We calculate the maximum gap near the Fermi level and distance to the site's neighbours of 10 point defects in crystals that contain oxygen with PBEsol, using VASP, and collect the values in the table below.

```
crystal    crystal structure                                               defect  max. gap near the Fermi level (eV)  mean distance to neighbours (Å)
Ba2ZrSnO6             P4/mmm                           Sr-doped, cell of 30 atoms                               2.398                             2.91
Li2H2SeO5               P2_1                                               25% Hg                               1.881                             2.58
HfSnO4                  Cmmm         25% F, +3% biaxial strain in the (001) plane                               1.656                             2.24
ScBO3                   R-3c                                             12.5% Sn                               2.636                             2.23
Sr2ZrSnO6               I4/m                                              8.33% N                               3.119                             2.10
Mg2SiO4                 Imma                           Cu-doped, cell of 28 atoms                               2.899                             2.09
ZrHf3O8                 Amm2                            N-doped, cell of 24 atoms                               3.074                             2.08
Mg3ZnO4                   Cm  8.33% Al, −1.5% biaxial strain in the (11-20) plane                               1.804                             1.80
Cu2O                   Pn-3m                                                25% N                               0.800                             1.80
YScSi2O7                  C2                                              7.14% N                               2.965                             1.71
```

The maximum gap near the Fermi level is largest for Sr2ZrSnO6 with 8.33% N, at 3.119 eV, and smallest for Cu2O with 25% N, at 0.800 eV. The table shows no clear relation between the distance to the site's neighbours and the maximum gap near the Fermi level. A close match in distance to the site's neighbours, 2.24 Å for HfSnO4 with 25% F and 2.23 Å for ScBO3 with 12.5% Sn, comes here with a clear gap in maximum gap near the Fermi level, 1.656 eV against 2.636 eV. For the crystals that contain zirconium, 3 in number, the mean maximum gap near the Fermi level is 2.864 eV, while the remaining crystals average 2.092 eV.